Elastic constant C33 and shear modulus of crystals that contain sulfur, calculated values

The table lists 9 crystals that contain sulfur. For each, the elastic constant C33 and shear modulus come from AM05 calculations run in VASP.

| crystal | structure | C33 (GPa) | shear modulus (GPa) |
|---|---|---|---|
| Hg2SeS | P-4m2 | 64 | 16 |
| Cd2PbSe2S | P-3m1 | 98 | 27 |
| MgS | wurtzite | 77 | 19 |
| CdS | wurtzite | 94 | 18 |
| Zn2SeS | P-4m2 | 96 | 32 |
| Cd2SeS | P-4m2 | 67 | 17 |
| ZnS | wurtzite | 146 | 35 |
| Mg2SeS | P-4m2 | 63 | 17 |
| SrMgS2 | P4/mmm | 129 | 38 |

Crystals with a higher elastic constant C33 mostly have a higher shear modulus as well, though not without exceptions. Hg2SeS and Mg2SeS go against this. The elastic constant C33 of Hg2SeS is higher (64 GPa against 63 GPa), but its shear modulus is lower (16 GPa against 17 GPa). With one element replaced by the next down its group, the elastic constant C33 falls throughout: Zn2SeS 96 GPa, Cd2SeS 67 GPa, Hg2SeS 64 GPa.